## Volume per atom, maximum zone-centre phonon frequency without LO shift and bulk modulus of crystals that contain indium

The values in this table were calculated, not taken from elsewhere: volume per atom, maximum zone-centre phonon frequency without LO shift and bulk modulus for 14 crystals that contain indium, from PBEsol runs in VASP 6.6.1.

| crystal | volume per atom (Å³) | max. phonon at Γ, no LO shift (cm⁻¹) | bulk modulus (GPa) |
|---|---|---|---|
| Y2InN3 (I4/mmm) | 13.80 | 561.03 | 167.97 |
| Sc2Ga3InN6 (P-3m1) | 10.53 | 654.84 | 212.21 |
| InPtSn (half-Heusler) | 21.88 | 138.05 | 106.56 |
| In3SbAsP (Cm) | 29.21 | 302.55 | 53.61 |
| AlIn5As6 (Cm) | 27.27 | 328.17 | 56.97 |
| Sc3Al2InN6 (P31m) | 12.94 | 657.85 | 151.26 |
| Ga3In2Sb5 (Imm2) | 30.90 | 213.33 | 47.37 |
| InCu4Ag (F-43m) | 13.87 | 319.25 | 130.25 |
| Al2In2SbAs3 (Amm2) | 26.95 | 338.50 | 58.53 |
| Ta3In (P4/mmm) | 18.38 | 183.80 | 169.64 |
| NaIn2TlC2 (P-6m2) | 19.76 | 511.18 | 51.03 |
| In3As2P (P3m1) | 27.30 | 304.58 | 58.98 |
| In5As2P3 (I-4m2) | 26.50 | 317.47 | 61.96 |
| In3SbP2 (Imm2) | 28.19 | 315.34 | 56.77 |

Of all the crystals in the table, Sc2Ga3InN6 came out with the highest bulk modulus, 212.21 GPa, while Ga3In2Sb5 came out with the lowest bulk modulus, 47.37 GPa. The bulk modulus and the volume per atom tended to move in opposite directions: where the bulk modulus was higher, the volume per atom was mostly smaller. One exception was In3As2P: its bulk modulus was higher than that of NaIn2TlC2 (58.98 GPa against 51.03 GPa), yet its volume per atom was larger (27.30 Å³ against 19.76 Å³). Averaged over the 3 crystals that contain nitrogen, the bulk modulus was 177.15 GPa. For the others the mean was 77.42 GPa.